Maximum zone-centre phonon frequency without LO shift, Debye temperature and band gap of crystals that contain phosphorus

The table below lists maximum zone-centre phonon frequency without LO shift, Debye temperature and band gap for 11 crystals that contain phosphorus, all calculated with LDA in VASP 6.6.1.

```
crystal             max. phonon at Γ, no LO shift (cm⁻¹)  elastic Debye temperature (K)  band gap (eV)
AgPN2 (I-42d)                                       1074                          554.1           2.11
Al5SbAs2P2 (I-4m2)                                   432                          399.7           0.85
Ga4Sb2AsP (I-4)                                      348                          314.6           0.56
B3SbAsP (Imm2)                                       731                          655.6           0.48
B6Sb5P (P3m1)                                        748                          512.5           0.46
Al3SbAsP (P3m1)                                      419                          372.1           0.39
AlTlAsP (Pmm2)                                       407                          272.5           0.15
In4Sb2AsP (I-4)                                      305                          227.9           0.00
In5SbAs2P2 (I-4m2)                                   308                          248.6           0.00
TaP (I4_1md)                                         415                          437.3           0.00
NbP (I4_1md)                                         395                          549.1           0.00
```

Mostly, the crystals with a higher Debye temperature also show a higher maximum zone-centre phonon frequency without LO shift. Against the tendency, NbP and Al5SbAs2P2 stand the other way round in maximum zone-centre phonon frequency without LO shift: NbP has the higher Debye temperature (549.1 K vs. 399.7 K), but a maximum zone-centre phonon frequency without LO shift of 395 cm⁻¹, which is lower than 432 cm⁻¹. The Debye temperature of AgPN2 (554.1 K) is close to that of NbP (549.1 K). Their maximum zone-centre phonon frequency without LO shift, however, is 1074 cm⁻¹ and 395 cm⁻¹ respectively. Some of the crystals listed exist only on paper, and calculations of this kind do not settle whether all of them can be made.